Calculated formation energy, mean nearest-neighbour distance and Fermi velocity of crystals that contain zirconium

The formation energy, mean nearest-neighbour distance and Fermi velocity of 7 crystals that contain zirconium were calculated with PW91, using VASP, and are collected in the table.

```
crystal             formation energy (eV/atom)  mean nearest-neighbour distance (Å)  mean Fermi velocity (×10⁵ m/s)
ZrWN2 (R-3m)                             -0.84                               2.2197                           6.032
ZrMoN2 (R-3m)                            -0.98                               2.2308                           4.717
ZrN (rock salt)                          -1.81                               2.2992                          10.071
ZrAlCu2 (Heusler)                        -0.37                               2.7084                           6.985
ZrW2Mo (P2/m)                             0.07                               2.7610                           5.022
ZrRh3 (Cu3Au type)                       -0.70                               2.7994                           4.255
Zr3Sn (Fm-3m)                            -0.21                               3.0692                           2.198
```

The highest formation energy belongs to ZrW2Mo (0.07 eV/atom) and the lowest to ZrN (-1.81 eV/atom). The mean nearest-neighbour distance and the formation energy tend to rise together. Compare ZrN with ZrWN2: the mean nearest-neighbour distance is 2.2992 Å and 2.2197 Å respectively, so ZrN has the larger mean nearest-neighbour distance, yet its formation energy is lower (-1.81 eV/atom against -0.84 eV/atom). For the 3 crystals that contain nitrogen, the mean formation energy is -1.21 eV/atom. The remaining crystals give -0.30 eV/atom.